### Values of effective electron mass, mean nearest-neighbour distance and minimum optical phonon frequency calculated for crystals of three elements

For 6 crystals of three elements, the effective electron mass, mean nearest-neighbour distance and minimum optical phonon frequency given below were calculated with PBE in GPAW.

<table>
<tr><th>crystal</th><th>structure</th><th>electron mass (mₑ)</th><th>mean nearest-neighbour distance (Å)</th><th>min. optical phonon at Γ (cm⁻¹)</th></tr>
<tr><td>KMgBi</td><td>P4/nmm</td><td>0.1</td><td>3.24</td><td>52.5</td></tr>
<tr><td>Pb2SeS</td><td>P3m1</td><td>0.3</td><td>2.91</td><td>39.7</td></tr>
<tr><td>SrMgCl4</td><td>R-3m</td><td>0.4</td><td>2.71</td><td>-136.2</td></tr>
<tr><td>YIn2N3</td><td>Immm</td><td>0.1</td><td>2.35</td><td>117.8</td></tr>
<tr><td>Ca3BeF8</td><td>Cmmm</td><td>0.6</td><td>2.07</td><td>-218.9</td></tr>
<tr><td>SnCO4</td><td>I-4</td><td>0.6</td><td>1.50</td><td>149.1</td></tr>
</table>

The effective electron mass broadly decreases as the mean nearest-neighbour distance increases across the table. Compared with YIn2N3, Pb2SeS has a larger mean nearest-neighbour distance (2.91 Å against 2.35 Å) but a larger effective electron mass (0.3 mₑ against 0.1 mₑ), contrary to the trend. Imaginary phonon frequencies are given in the table as negative values. Each one indicates an instability of the structure in its present form.